## Computed effective electron mass and band gap for crystals that contain indium

We calculate the effective electron mass and band gap of 9 crystals that contain indium with rev-vdW-DF2, using VASP, and collect the results in the table below. All crystal structures are relaxed beforehand with PBEsol.

```
crystal            electron mass (mₑ)  band gap (eV)
ScInN2 (R3m)                    0.206          1.302
YGa3In2N6 (P31m)                0.153          1.052
AlInO3 (R3c)                    0.293          2.512
ScInN2 (Pmmn)                   0.870          1.764
ScInO3 (P6_3/mmc)               0.300          2.415
ScAlInN3 (P3m1)                 0.539          1.692
ScIn5N6 (Cm)                    0.085          0.469
Y2Ga3InN6 (P31m)                0.161          0.970
InAlN2 (R3m)                    0.136          0.862
```

In most cases, the crystal with the larger effective electron mass also has the larger band gap. Compared with AlInO3, ScInN2 (Pmmn) has a larger effective electron mass (0.870 mₑ against 0.293 mₑ) but a smaller band gap (1.764 eV against 2.512 eV), contrary to the trend.